This table holds calculated ionisation energy and minimum direct gap for 10 films with (110) faces. The method is MS2, and the program is VASP. The geometries come from an earlier relaxation with PBE.

```
crystal	crystal structure	film	ionisation energy (eV)	minimum direct gap (eV)
SiS2(110)	I-42d	14.0 Å	7.0	2.9
AlSb(110)	zinc blende	11.0 Å	5.1	1.4
Cd3TeSe2(110)	–	13 Å, Te at the surface	5.4	1.1
NaCl(110)	rock salt	16.1 Å	6.5	4.9
MgO(110)	rock salt	12.0 Å	4.8	2.3
BN(110)	–	9 Å, B at the surface	6.8	3.1
Al2B5N7(110)	–	9 Å, Al at the surface	2.9	0.4
Cd3Se2S(110)	–	13 Å, S at the surface	5.9	1.4
CdSe(110)	–	13 Å, Se at the surface	5.9	1.4
CdTe(110)	zinc blende	11.7 Å	5.4	1.5
```

Of all entries, NaCl(110) has the largest minimum direct gap (4.9 eV) and Al2B5N7(110) the smallest (0.4 eV). A higher ionisation energy tends to go with a larger minimum direct gap. Against this tendency, the ionisation energy of Cd3Se2S(110) exceeds that of MgO(110) (5.9 eV against 4.8 eV), while its minimum direct gap is smaller: 1.4 eV against 2.3 eV. Averaged over the 4 crystals that contain cadmium, the minimum direct gap is 1.4 eV. Over the remaining crystals it is 2.5 eV.